# The volume per atom and band gap of crystals of space group Cmm2

The values in the table below are the volume per atom and band gap of 9 crystals of space group Cmm2, calculated with r2SCAN+rVV10 using the unnamed code. Unlike the other columns, the mean atomic mass was not calculated but simply taken from the formula.

\begin{tabular}{lrrr}
\hline
crystal & volume per atom (Å³) & mean atomic mass (u) & band gap (eV) \\
\hline
Hf2SiSnO8 & 11.08 & 53 & 3.62 \\
Zr2SiSnO8 & 11.22 & 38 & 3.33 \\
SiGe2SnO8 & 9.51 & 35 & 2.72 \\
Ti2SiSnO8 & 10.06 & 31 & 2.08 \\
WMoTe4 & 26.31 & 132 & 1.05 \\
NbWMo2 & 16.09 & 117 & 0.00 \\
AlGa3Bi2As2 & 26.81 & 100 & 0.00 \\
W2S3O3 & 21.67 & 64 & 0.00 \\
Mo2S3O3 & 21.90 & 42 & 0.00 \\
\hline
\end{tabular}

The largest volume per atom belongs to AlGa3Bi2As2 and the smallest volume per atom belongs to SiGe2SnO8, with values of 26.81 Å³ and 9.51 Å³. The volume per atom follows the mean atomic mass fairly well, in the sense that crystals whose mean atomic mass is higher mostly have a larger volume per atom too. Not every pair fits, though. NbWMo2 has a mean atomic mass of 117 u and Mo2S3O3 one of 42 u, so NbWMo2 is the one with the higher mean atomic mass, and still its volume per atom of 16.09 Å³ is smaller than the 21.90 Å³ of Mo2S3O3. The series Ti2SiSnO8 10.06 Å³, Zr2SiSnO8 11.22 Å³, Hf2SiSnO8 11.08 Å³, in which a single element is replaced by the next one down its group, shows the volume per atom going up at some steps and down at others.